Below are work function and density of states near the Fermi level of 6 films with (001) faces, all computed with PW91 using Quantum ESPRESSO 7.5. Relaxation of the structures was done earlier with PBE.

| crystal | crystal structure | film | work function (eV) | DOS within 0.2 eV of the Fermi level (states/eV per atom) |
|---|---|---|---|---|
| GaAu(001) | – | 13 Å, Ga at the surface | 4.319 | 0.33 |
| HfN(001) | rock salt | 6.8 Å | 2.360 | 0.34 |
| AuSn4(001) | – | 10 Å, Sn at the surface | 4.335 | 0.46 |
| Na(001) | Pm-3n | 14.1 Å | 2.584 | 0.50 |
| LaGa2Bi3(001) | – | 10 Å, Ga at the surface | 4.697 | 1.07 |
| HfTiMo2(001) | – | 10 Å, Hf at the surface | 3.368 | 1.18 |

No clear link between the work function and the density of states near the Fermi level appears here. The density of states near the Fermi level spans from 0.33 states/eV per atom for GaAu(001) to 1.18 states/eV per atom for HfTiMo2(001).